# Band gaps of crystals of space group P2/m

For 10 crystals of space group P2/m, the table reports band gaps as obtained from calculations with WC. These calculations were carried out in FLEUR. The crystal structures were relaxed beforehand with LDA. The mean atomic mass requires no calculation beyond the formula of each crystal.

\begin{tabular}{lrr}
\hline
crystal & mean atomic mass (u) & band gap (eV) \\
\hline
CoPtRuMoSi8 & 56 & 0.00 \\
Zn2Co4AgAu & 84 & 0.00 \\
CoPtMo2Si8 & 56 & 0.00 \\
CoPtRu2Si8 & 57 & 0.00 \\
InCdS2Cl & 65 & 0.67 \\
ScCdS2Cl & 51 & 0.84 \\
AlCdS2Cl & 48 & 1.32 \\
YScGa2N4 & 41 & 1.34 \\
YScGaInN4 & 47 & 1.50 \\
YScIn2N4 & 52 & 1.85 \\
\hline
\end{tabular}

In most cases, a larger band gap goes with a lower mean atomic mass. The trend does not hold for InCdS2Cl relative to CoPtRuMoSi8. The band gap is larger for InCdS2Cl (0.67 eV) than for CoPtRuMoSi8 (0.00 eV). The mean atomic mass of InCdS2Cl (65 u) is nonetheless higher than that of CoPtRuMoSi8 (56 u). Crystals that contain cobalt number 4 in this table. Their mean band gap is 0.00 eV, compared with 1.25 eV for the others.